### Oxygen vacancies, calculated gap between filled and empty levels and defect formation energy

This record gives calculated gap between filled and empty levels and defect formation energy for 15 oxygen vacancies. The calculations were run in VASP with r2SCAN.

```json
[
  {"crystal": "Ti3O", "crystal structure": "P-31c", "defect": "O vacancy (site 2 of 2), cell of 47 atoms", "gap between filled and empty levels (eV)": 0.0, "defect formation energy (eV)": -0.11},
  {"crystal": "K2TaNbO6", "crystal structure": "Cm", "defect": "O vacancy (site 4 of 4), cell of 29 atoms", "gap between filled and empty levels (eV)": 0.0, "defect formation energy (eV)": 6.37},
  {"crystal": "PbSb2S3O3", "crystal structure": "Cm", "defect": "O vacancy (site 1 of 2), cell of 26 atoms", "gap between filled and empty levels (eV)": 1.1, "defect formation energy (eV)": 3.04},
  {"crystal": "SrHfO3", "crystal structure": "Pnma", "defect": "O vacancy (site 1 of 2), cell of 39 atoms", "gap between filled and empty levels (eV)": 1.2, "defect formation energy (eV)": 7.30},
  {"crystal": "Mg2Zn5O7", "crystal structure": "R3m", "defect": "O vacancy (site 6 of 7), cell of 41 atoms", "gap between filled and empty levels (eV)": 1.2, "defect formation energy (eV)": 4.76},
  {"crystal": "Mg2ZnCdO4", "crystal structure": "Pmm2", "defect": "O vacancy (site 1 of 4), cell of 31 atoms", "gap between filled and empty levels (eV)": 2.0, "defect formation energy (eV)": 5.10},
  {"crystal": "Hf2GeSnO8", "crystal structure": "Pmmm", "defect": "O vacancy (site 1 of 6), cell of 23 atoms", "gap between filled and empty levels (eV)": 2.4, "defect formation energy (eV)": 4.54},
  {"crystal": "Na2CdSiO4", "crystal structure": "C222_1", "defect": "O vacancy (site 2 of 2), cell of 31 atoms", "gap between filled and empty levels (eV)": 2.7, "defect formation energy (eV)": 4.71},
  {"crystal": "Ge4PbO9", "crystal structure": "C2", "defect": "O vacancy (site 2 of 5), cell of 27 atoms", "gap between filled and empty levels (eV)": 2.8, "defect formation energy (eV)": 3.93},
  {"crystal": "Ge2SnO6", "crystal structure": "C2", "defect": "O vacancy (site 3 of 3), cell of 35 atoms", "gap between filled and empty levels (eV)": 3.1, "defect formation energy (eV)": 3.40},
  {"crystal": "Si3SnO8", "crystal structure": "Immm", "defect": "O vacancy (site 2 of 3), cell of 47 atoms", "gap between filled and empty levels (eV)": 3.1, "defect formation energy (eV)": 6.83},
  {"crystal": "K2CO3", "crystal structure": "C2/c", "defect": "O vacancy (site 2 of 2), cell of 35 atoms", "gap between filled and empty levels (eV)": 3.3, "defect formation energy (eV)": 4.82},
  {"crystal": "Si3GeO8", "crystal structure": "P2/m", "defect": "O vacancy (site 2 of 4), cell of 47 atoms", "gap between filled and empty levels (eV)": 3.8, "defect formation energy (eV)": 4.77},
  {"crystal": "KClO3", "crystal structure": "R3m", "defect": "O vacancy, cell of 44 atoms", "gap between filled and empty levels (eV)": 3.9, "defect formation energy (eV)": 1.13},
  {"crystal": "ScGaSiGeO7", "crystal structure": "P1", "defect": "O vacancy (site 5 of 7), cell of 32 atoms", "gap between filled and empty levels (eV)": 4.0, "defect formation energy (eV)": 3.97}
]
```

The gap between filled and empty levels and the defect formation energy appeared unrelated for this set. Of the entries, 4 contain silicon. Their mean gap between filled and empty levels was 3.4 eV, against 1.9 eV for the others. The energies listed were for neutral defects, referenced to the pure elements as the source and sink of atoms.